Calculated volume per atom and density of crystals that contain phosphorus

The table lists the volume per atom and density of 19 crystals that contain phosphorus, as calculated with PET-OMat-S in UPET. No calculation is involved in the mean atomic mass, which is fixed by the formula.

```
crystal        structure  volume per atom (Å³)  mean atomic mass (u)  density (g/cm³)
ReP2            P6_3/mmc                 15.91                 82.72             8.63
TaNb3P4               C2                 16.10                 72.95             7.52
Ga2In3As2P3          R3m                 25.40                 72.67             4.75
AlGa2In3As3P3       P31m                 25.09                 69.05             4.57
AlIn5P6               Pm                 25.39                 65.58             4.29
NbP            rock salt                 16.50                 61.94             6.23
Al2Ga3As4P            Cm                 23.09                 59.38             4.27
AlGa2As2P           P3m1                 22.74                 57.87             4.23
InB3Sb2P2            R3m                 18.41                 56.59             5.10
YGaP2               P3m1                 26.05                 55.14             3.52
Al5SbAs3P             Cm                 24.16                 51.24             3.52
LuPO4           I4_1/amd                 11.58                 44.99             6.45
Al2GaP3           Cmc2_1                 20.89                 36.10             2.87
LiNiP             P4/nmm                 13.46                 32.20             3.97
Mg2Zn2Si4P3N5         P1                 13.83                 28.42             3.41
Ni2P2O7           P2_1/c                 10.71                 26.48             4.11
MgCr2P2O10            P1                 11.50                 23.35             3.37
Si5P6O25             R-3                 12.40                 20.17             2.70
Li5PO              F-43m                 14.73                 11.67             1.32
```

Of the listed crystals, ReP2 has the highest density, at 8.63 g/cm³, and Li5PO the lowest, at 1.32 g/cm³. Where the mean atomic mass is higher, the density is usually higher too. Not all crystals follow this pattern. For AlIn5P6, the mean atomic mass is 65.58 u and thus higher than the 44.99 u of LuPO4, while the density of AlIn5P6 (4.29 g/cm³) is lower than that of LuPO4 (6.45 g/cm³). AlIn5P6 is less dense than LuPO4 although its atoms are heavier. This is explained by the room they take up: the volume per atom is 25.39 Å³ for AlIn5P6 against 11.58 Å³ for LuPO4. Since density is mean atomic mass divided by volume per atom, the larger volume outweighs the heavier atoms.

Whether all of these crystals can be made is not shown by calculations of this kind, and some exist only on paper.